# Calculated layer spacing, energy above the bulk and electron affinity of sheets that contain tellurium

r2SCAN+D3(BJ) calculations in VASP 6.6.1 gave the layer spacing, energy above the bulk and electron affinity listed here for 9 sheets that contain tellurium.

```
crystal	form	layer spacing (Å)	energy above the bulk (J/m²)	electron affinity (eV)
WMoTeSe3	2 layers	6.5637	0.46	3.7
InTe	2 layers	8.9463	0.24	3.9
GaTeCl	2 layers	7.2747	0.25	4.2
Ga2GePbTe2	2 layers	11.9245	0.25	4.5
Bi2Sb2Te5Se	3 layers	10.3631	0.30	4.5
Bi2Te2Se	2 layers	10.3158	0.31	4.5
CrGeTe3	2 layers	6.9493	0.34	4.6
HfTeSe	3 layers	6.5272	0.35	4.8
Hf3Te2Se2S2	2 layers	6.4890	0.34	4.9
```

The layer spacing mostly falls as the energy above the bulk rises: a higher energy above the bulk tends to come with a smaller layer spacing. WMoTeSe3 goes against this: its energy above the bulk is higher than that of Hf3Te2Se2S2 (0.46 J/m² against 0.34 J/m²), yet its layer spacing is larger (6.5637 Å against 6.4890 Å). Bi2Sb2Te5Se and InTe likewise run against the trend, since the energy above the bulk of Bi2Sb2Te5Se is higher, 0.30 J/m² compared with 0.24 J/m², while its layer spacing is larger, 10.3631 Å compared with 8.9463 Å. At the extremes of energy above the bulk stand WMoTeSe3 with 0.46 J/m² and InTe with 0.24 J/m². The 5 crystals that contain selenium have a mean energy above the bulk of 0.35 J/m², the others one of 0.27 J/m².